Outward shift of the neighbours, defect formation energy and gap between filled and empty levels for a set of point defects in crystals that contain tin

We computed the outward shift of the neighbours, defect formation energy and gap between filled and empty levels of 8 point defects in crystals that contain tin with PBE in GPAW 26.7.0. The values are listed below.

```
crystal     crystal structure                                             defect  mean outward shift of neighbours (Å)  defect formation energy (eV)  gap between filled and empty levels (eV)
GeSnO4                 P2_1/c                Ge-on-Sn antisite, cell of 24 atoms                                  -0.1                           0.9                                      0.36
Si11Sn                     Cm       Si vacancy (site 11 of 11), cell of 35 atoms                                  -0.5                           1.2                                      0.29
Si2Ge3SnN8                 Pm         Ge vacancy (site 1 of 3), cell of 27 atoms                                   0.0                           8.7                                      0.04
Si7Sn                   P-4m2  Sn-on-Si antisite (site 2 of 4), cell of 32 atoms                                   0.2                          -0.1                                      0.03
CdCu2SnTe4              I-42m                       Cu vacancy, cell of 31 atoms                                  -0.1                           0.4                                      0.00
Ge3Sn                    P3m1  Sn-on-Ge antisite (site 2 of 6), cell of 32 atoms                                   0.1                          -0.2                                      0.00
Si2Ge3Sn                 P3m1         Sn vacancy (site 1 of 2), cell of 35 atoms                                  -0.6                           1.4                                      0.00
SiGe6Sn3                  R3m         Sn vacancy (site 3 of 3), cell of 29 atoms                                  -0.5                           1.9                                      0.00
```

Knowing the gap between filled and empty levels of a crystal in this set tells one little about its defect formation energy.

We consider neutral defects only, and their energies are for atoms exchanged with the pure elements.